Below are work function, density of states near the Fermi level and surface energy of 20 films that contain cobalt. All values were calculated in GPAW 26.7.0 with PBE.

| crystal | crystal structure | film | work function (eV) | DOS within 0.2 eV of the Fermi level (states/eV per atom) | surface energy (J/m²) |
|---|---|---|---|---|---|
| Fe4CoNi2(0001) | R-3m | 5.7 Å | 3.7 | 1.037 | 2.09 |
| FeCoB(010) | Pbcm | 10.1 Å | 3.9 | 0.939 | 3.16 |
| HfCo2WSi2(010) | Pmc2_1 | 7.1 Å | 3.9 | 0.946 | 2.69 |
| CoRh(11-20) | R-3m | 7.9 Å | 4.4 | 1.455 | 2.16 |
| Al5Co2Rh3(100) | C2/m | 12.0 Å | 4.5 | 0.455 | 2.17 |
| CoAg(10-10) | R-3m | 3.9 Å | 4.5 | 1.587 | 1.20 |
| Co2Rh(010) | Immm | 3.6 Å | 4.6 | 1.260 | 2.22 |
| Ta2CoMo(110) | Heusler | 8.9 Å | 4.6 | 0.856 | 2.50 |
| VCo2Si(110) | Heusler | 4.0 Å | 4.6 | 0.864 | 1.92 |
| CoNiCu(110) | I4mm | 7.1 Å | 4.7 | 1.112 | 2.05 |
| CoSi2(11-20) | CdI2 type | 5.6 Å | 4.7 | 0.844 | 1.39 |
| CoMoSi(110) | half-Heusler | 5.9 Å | 4.7 | 0.631 | 2.01 |
| CoNiSi(100) | Pmn2_1 | 3.7 Å | 4.7 | 1.465 | 2.15 |
| ZrCo6Ge6(10-11) | P6/mmm | 11.5 Å | 4.8 | 0.693 | 1.50 |
| Fe3Co(010) | Cmmm | 6.0 Å | 4.8 | 0.918 | 2.37 |
| CoAs(001) | Pnma | 5.9 Å | 4.9 | 0.602 | 1.08 |
| Co3Ni2Si10(100) | C2/m | 11.0 Å | 4.9 | 0.373 | 1.69 |
| CoPdSeO(11-20) | R3m | 6.3 Å | 5.0 | 0.600 | 0.55 |
| Co3Se4(001) | C2/m | 5.4 Å | 5.0 | 0.869 | 0.70 |
| CoCuAuPt(110) | Pmm2 | 8.9 Å | 5.1 | 0.827 | 1.24 |

As the work function rises, the surface energy mostly falls. The trend does not hold for Fe3Co(010) and CoAg(10-10). Fe3Co(010) has the larger work function, 4.8 eV against 4.5 eV, but its surface energy is higher, 2.37 J/m² against 1.20 J/m². Averaged over the 3 crystals that contain iron, the surface energy is 2.54 J/m². Over the others it is 1.72 J/m². At 3.16 J/m², the surface energy of FeCoB(010) is the highest surface energy in the table. At 0.55 J/m², that of CoPdSeO(11-20) is the lowest surface energy.